Calculated density, minimum optical phonon frequency and elastic constant C13 of crystals that contain gold

Calculated values of density, minimum optical phonon frequency and elastic constant C13 are given below for 12 crystals that contain gold. All were obtained with MACE-MPA-0 in MACE 0.3.16.

```json
[
  {"crystal": "ScAuS2", "structure": "R-3m", "density (g/cm³)": 5.5, "min. optical phonon at Γ (cm⁻¹)": 84.54, "C13 (GPa)": 66.29},
  {"crystal": "InAuPdSn", "structure": "P3m1", "density (g/cm³)": 10.1, "min. optical phonon at Γ (cm⁻¹)": 72.60, "C13 (GPa)": 57.50},
  {"crystal": "Mn2Ni3Au3", "structure": "P-4m2", "density (g/cm³)": 12.6, "min. optical phonon at Γ (cm⁻¹)": 71.20, "C13 (GPa)": 120.30},
  {"crystal": "Ni3AuSn2", "structure": "P-3m1", "density (g/cm³)": 11.1, "min. optical phonon at Γ (cm⁻¹)": 65.69, "C13 (GPa)": 93.06},
  {"crystal": "AgAu2Sn", "structure": "P-6m2", "density (g/cm³)": 11.4, "min. optical phonon at Γ (cm⁻¹)": 63.92, "C13 (GPa)": 61.65},
  {"crystal": "AuPd2Sn", "structure": "P-6m2", "density (g/cm³)": 11.9, "min. optical phonon at Γ (cm⁻¹)": 63.35, "C13 (GPa)": 104.93},
  {"crystal": "Fe2CuAuSb2", "structure": "P-4m2", "density (g/cm³)": 10.0, "min. optical phonon at Γ (cm⁻¹)": 60.52, "C13 (GPa)": 70.72},
  {"crystal": "Al2Au3Pd3", "structure": "R-3m", "density (g/cm³)": 11.9, "min. optical phonon at Γ (cm⁻¹)": 54.10, "C13 (GPa)": 79.09},
  {"crystal": "NiAu2PdSn4", "structure": "P-3m1", "density (g/cm³)": 10.1, "min. optical phonon at Γ (cm⁻¹)": 50.49, "C13 (GPa)": 58.41},
  {"crystal": "CuAuSn2", "structure": "P-6m2", "density (g/cm³)": 9.6, "min. optical phonon at Γ (cm⁻¹)": 40.79, "C13 (GPa)": 50.58},
  {"crystal": "Ni3Au3Sn2", "structure": "P-6m2", "density (g/cm³)": 12.6, "min. optical phonon at Γ (cm⁻¹)": 34.62, "C13 (GPa)": 110.24},
  {"crystal": "InAuSb2", "structure": "P3m1", "density (g/cm³)": 7.0, "min. optical phonon at Γ (cm⁻¹)": 12.51, "C13 (GPa)": 32.27}
]
```

A higher elastic constant C13 mostly goes with a higher density. One departure from this is found for ScAuS2 compared with InAuPdSn. The elastic constant C13 is higher for ScAuS2 (66.29 GPa against 57.50 GPa), but the density is lower (5.5 g/cm³ against 10.1 g/cm³). Another exception is given by Fe2CuAuSb2 and AgAu2Sn. Although Fe2CuAuSb2 has a higher elastic constant C13 than AgAu2Sn, 70.72 GPa versus 61.65 GPa, a density of 10.0 g/cm³ is computed for it, which is lower than the 11.4 g/cm³ of AgAu2Sn. Of the crystals listed, Mn2Ni3Au3 has the highest elastic constant C13, at 120.30 GPa, and InAuSb2 the lowest, at 32.27 GPa. A mean elastic constant C13 of 95.50 GPa is obtained for the 4 crystals that contain nickel, compared with 65.38 GPa for the rest.

These results do not show that every crystal listed can be made. Some of them exist only on paper.